**Table of crystals that contain magnesium with elastic constant C11, bulk modulus and minimum direct gap**

Below are elastic constant C11, bulk modulus and minimum direct gap for 9 crystals that contain magnesium. All numbers come from our own PBE calculations in Quantum ESPRESSO.

```
crystal              C11 (GPa)  bulk modulus (GPa)  minimum direct gap (eV)
MgSe (wurtzite)          67.98                  45                    2.548
MgS (zinc blende)        70.02                  56                    3.359
Mg4ZnSe5 (I4/m)         114.06                  61                    1.303
MgS (rock salt)         139.46                  74                    3.621
MgSc4ZnN4F4 (F-43m)     134.79                  96                    1.925
Mg4Al6SO12 (I-43m)      139.43                  99                    4.067
MgO (rock salt)         268.29                 149                    4.472
MgGeO3 (R-3)            333.13                 164                    3.816
MgSiO3 (R3c)            442.33                 212                    5.171
```

The bulk modulus is highest for MgSiO3 (212 GPa) and lowest for MgSe (45 GPa). The elastic constant C11 and the bulk modulus tend to rise together here: a higher elastic constant C11 usually comes with a higher bulk modulus.

Compare MgS (rock salt) with MgSc4ZnN4F4: the elastic constant C11 of MgS (rock salt) is higher (139.46 GPa against 134.79 GPa), and still its bulk modulus is lower, at 74 GPa against 96 GPa. Among these crystals, 4 contain oxygen. Their bulk modulus averages 156 GPa, while the rest average 66 GPa.